## Computed distance to the site's neighbours and maximum atomic spin moment for a set of point defects in crystals that contain aluminium

We calculated the distance to the site's neighbours and maximum atomic spin moment of 10 point defects in crystals that contain aluminium with PBE as implemented in the unnamed plane-wave code, and the values are collected in the table.

```
crystal      crystal structure                      defect  mean distance to neighbours (Å)  max. spin moment of an atom (μB)
Al2FeB6                   R-3m                    12.5% Ge                             2.42                             1.664
AlGa3O6                     R3  Zn-doped, cell of 40 atoms                             2.10                             0.095
MnAlO3                     P-1   F-doped, cell of 30 atoms                             2.01                             3.788
Al5HO8                  P6_3mc  Si-doped, cell of 28 atoms                             2.03                             0.149
AlGaO3                     R-3                      25% Zn                             2.07                             0.121
Al2Ga3InN6                  Cm   C-doped, cell of 36 atoms                             1.98                             0.262
AlCu2Ag                   Cmmm  Co-doped, cell of 32 atoms                             2.70                             0.816
TaNbAl2N4O2                 P1                       25% C                             1.99                             0.397
AlCuSnO4                  Imma                     4.17% N                             1.89                             0.259
Al2NiCu                     Cm                    16.7% Fe                             2.66                             1.034
```

The maximum atomic spin moment and the distance to the site's neighbours did not show any consistent trend with respect to each other in this set. With 3.788 μB, F-doped MnAlO3 showed the largest maximum atomic spin moment of all entries. At the other end, the maximum atomic spin moment of Zn-doped AlGa3O6 was 0.095 μB. Averaged over the 3 crystals that contain gallium, the maximum atomic spin moment was 0.159 μB, whereas the average over the rest was 1.158 μB.